# Formation energy, band gap and effective electron mass for a set of crystals that contain chlorine

For this part of the work we calculated the formation energy, band gap and effective electron mass of 7 crystals that contain chlorine, using vdW-DF-cx as implemented in SIESTA, and the results are collected in the table below. No calculation stands behind the mean atomic mass, which we obtained from the formula of each crystal.

| crystal | structure | formation energy (eV/atom) | band gap (eV) | mean atomic mass (u) | electron mass (mₑ) |
|---|---|---|---|---|---|
| TiZnCl2O2 | Pmm2 | −2.163 | 1.96 | 36 | 1.05 |
| TiHgCl2O2 | Pmm2 | −1.830 | 1.99 | 59 | 0.84 |
| Rb4ZnHgCl8 | Pm | −1.847 | 3.12 | 64 | 0.81 |
| ZrPCl | P-4m2 | −1.027 | 0.47 | 53 | 0.22 |
| Ag3SCl | R3 | −0.244 | 0.81 | 78 | 0.23 |
| HfCl4 | P2/c | −2.123 | 3.84 | 64 | 2.45 |
| TiCdCl2O2 | Pmm2 | −2.057 | 2.07 | 44 | 0.99 |

The effective electron mass ranges from 0.22 mₑ for ZrPCl up to 2.45 mₑ for HfCl4. In most cases, the crystals whose formation energy is higher are those whose effective electron mass is smaller. Against this trend, TiHgCl2O2 combines a higher formation energy than Rb4ZnHgCl8 (−1.830 eV/atom versus −1.847 eV/atom) with an effective electron mass that is larger (0.84 mₑ versus 0.81 mₑ). TiZnCl2O2 and HfCl4 have almost the same formation energy (−2.163 eV/atom and −2.123 eV/atom), yet their effective electron mass differs clearly, at 1.05 mₑ and 2.45 mₑ. The values TiZnCl2O2 1.05 mₑ, TiCdCl2O2 0.99 mₑ, TiHgCl2O2 0.84 mₑ show the effective electron mass falling with every step down the group of the one element that changes.